## The Young's modulus, Debye temperature and density of crystals of four elements

This table holds calculated Young's modulus, Debye temperature and density for 14 crystals of four elements. The method was rigid-ion Morse, run in LAMMPS.

\begin{tabular}{lrrr}
\hline
crystal & Young's modulus (GPa) & elastic Debye temperature (K) & density (g/cm³) \\
\hline
Zr2TiSi3O12 (P2) & 43 & 309 & 3.0 \\
MgZnSi2O6 (C2/c) & 144 & 591 & 3.6 \\
ZrGe2SnO8 (C222) & 216 & 557 & 5.6 \\
TiNi4SiO8 (F-43m) & 227 & 635 & 5.2 \\
Ba4TiSn3O12 (Im-3m) & 229 & 502 & 6.9 \\
Sr3Ti2SnO9 (P4/mmm) & 241 & 596 & 5.5 \\
Sr2ZrSnO6 (Amm2) & 245 & 567 & 5.7 \\
SrCaZr2O6 (P4/mmm) & 251 & 624 & 4.7 \\
SrCaGe2O6 (Pmma) & 293 & 678 & 5.6 \\
Zr2SiSnO8 (Cmm2) & 324 & 703 & 5.5 \\
SiGeSn2O8 (Cmmm) & 334 & 696 & 6.2 \\
ZrSi2GeO8 (P-1) & 356 & 821 & 5.0 \\
SiGe2SnO8 (P-1) & 367 & 762 & 6.0 \\
TiSiGe2O8 (Cmmm) & 382 & 851 & 5.1 \\
\hline
\end{tabular}

For TiSiGe2O8, the Debye temperature is 851 K. No other crystal here reaches that. At the other end stands Zr2TiSi3O12, with 309 K. The Debye temperature tends to follow the Young's modulus. It is mostly higher where the Young's modulus is higher.

Ba4TiSn3O12 and MgZnSi2O6 break the tendency. With 229 GPa, the Young's modulus of Ba4TiSn3O12 is higher than the 144 GPa of MgZnSi2O6. Its Debye temperature, 502 K, is lower than the 591 K of MgZnSi2O6. Averaged over the 6 crystals that contain germanium, the Debye temperature is 728 K. Averaged over the others, it is 566 K.